### Density of states near the Fermi level, density and volume per atom for a set of crystals of two elements

For this exercise we computed the density of states near the Fermi level, density and volume per atom of 11 crystals of two elements with HISS, using the unnamed code, and collected the results in the following table. The column with the mean atomic mass is derived from the formula and does not come from the calculations.

| crystal | DOS within 0.2 eV of the Fermi level (states/eV per atom) | density (g/cm³) | mean atomic mass (u) | volume per atom (Å³) |
|---|---|---|---|---|
| Ni2Ir7 (P-31m) | 0.711 | 20.467 | 163 | 13.188 |
| MoC (WC type) | 0.138 | 8.961 | 54 | 10.003 |
| Ta2Se5 (Cmmm) | 0.316 | 6.279 | 108 | 28.590 |
| AlMo3 (Pm-3n) | 0.354 | 8.864 | 79 | 14.745 |
| ZrN (rock salt) | 0.272 | 7.397 | 53 | 11.812 |
| Ti2Al (P6_3/mmc) | 0.650 | 4.201 | 41 | 16.168 |
| V3Ge (Pm-3n) | 0.729 | 7.210 | 56 | 12.982 |
| WGe2 (I4/mmm) | 0.083 | 12.383 | 110 | 14.710 |
| Ta2S5 (Cmmm) | 0.155 | 5.009 | 75 | 24.731 |
| Ti3Al (Cu3Au type) | 0.622 | 4.317 | 43 | 16.405 |
| In2Au (antifluorite) | 0.287 | 10.084 | 142 | 23.417 |

Of all the crystals here, Ni2Ir7 has the highest density (20.467 g/cm³), while Ti2Al has the lowest (4.201 g/cm³). If you plot the density against the mean atomic mass, most points follow a rising trend, so a higher mean atomic mass usually means a higher density.

Contrary to this tendency, Ta2Se5 has a higher mean atomic mass than MoC (108 u against 54 u), while its density is lower (6.279 g/cm³ against 8.961 g/cm³). Although the atoms of Ta2Se5 are heavier, it is the less dense of the two, because they take up more room: 28.590 Å³ per atom against 10.003 Å³ for MoC. Since density is the mean atomic mass divided by the volume per atom, this larger volume accounts for the result.